# Calculated lattice parameters a of crystals with the rock-salt structure

For 16 crystals with the rock-salt structure, the lattice parameters a were calculated with PBE using VASP 6.6.1, and the results are gathered in the following table. The mean atomic mass listed in the table is not a result of the calculations but follows directly from the chemical formula.

| crystal | a (Å) | mean atomic mass (u) |
|---|---|---|
| NaAl | 6.117 | 24.99 |
| KCl | 6.382 | 37.27 |
| BiC | 5.143 | 110.50 |
| CdS | 5.504 | 72.23 |
| NdTe | 6.364 | 135.92 |
| CuAu | 5.168 | 130.26 |
| GaW | 5.136 | 126.78 |
| HfC | 4.647 | 95.25 |
| CaLi | 6.369 | 23.51 |
| VN | 4.119 | 32.47 |
| SnTe | 6.414 | 123.16 |
| ZnAl | 5.301 | 46.18 |
| WGe | 5.160 | 128.24 |
| InPd | 5.499 | 110.62 |
| PtB | 4.532 | 102.95 |
| WC | 4.384 | 97.93 |

The lattice parameter a offers little guidance as to the mean atomic mass here, since the two show no clear connection across the table. The mean lattice parameter a is 4.725 Å among the 3 crystals that contain carbon and 5.543 Å among those that do not.